Results for sheets that contain tellurium: electron affinity and minimum direct gap

This brief records the electron affinity and minimum direct gap calculated for 9 sheets that contain tellurium. All values came from LDA calculations run in CP2K 2026.2.

| crystal | form | electron affinity (eV) | minimum direct gap (eV) |
|---|---|---|---|
| SnBiSbTe4 | 2 layers | 4.5 | 0.40 |
| PbBi2Te4 | 2 layers | 4.6 | 0.54 |
| GeBi2Te4 | 2 layers | 4.4 | 0.56 |
| Bi2Te2Se | 2 layers | 4.8 | 0.57 |
| BiSb3Te4Se2 | single layer | 4.6 | 1.00 |
| Ga5InTe6 | 2 layers | 4.2 | 1.23 |
| InTe | turned 180°, Te over Te | 4.1 | 1.27 |
| Al2TeSe | 2 layers | 4.0 | 1.85 |
| AlTe | single layer | 3.4 | 1.93 |

Crystals with a larger electron affinity mostly had a smaller minimum direct gap. An exception appeared between Bi2Te2Se and SnBiSbTe4. The electron affinity was 4.8 eV for Bi2Te2Se and 4.5 eV for SnBiSbTe4, but the minimum direct gap was 0.57 eV and 0.40 eV, so the minimum direct gap of Bi2Te2Se was larger.

BiSb3Te4Se2 and GeBi2Te4 did not follow the tendency either. Although BiSb3Te4Se2 had the larger electron affinity, 4.6 eV to 4.4 eV, its minimum direct gap of 1.00 eV was larger than the 0.56 eV found for GeBi2Te4. The electron affinity was largest for Bi2Te2Se, with 4.8 eV, and smallest for AlTe, with 3.4 eV. The 5 crystals that contain bismuth had a mean electron affinity of 4.6 eV. The others had a mean of 3.9 eV.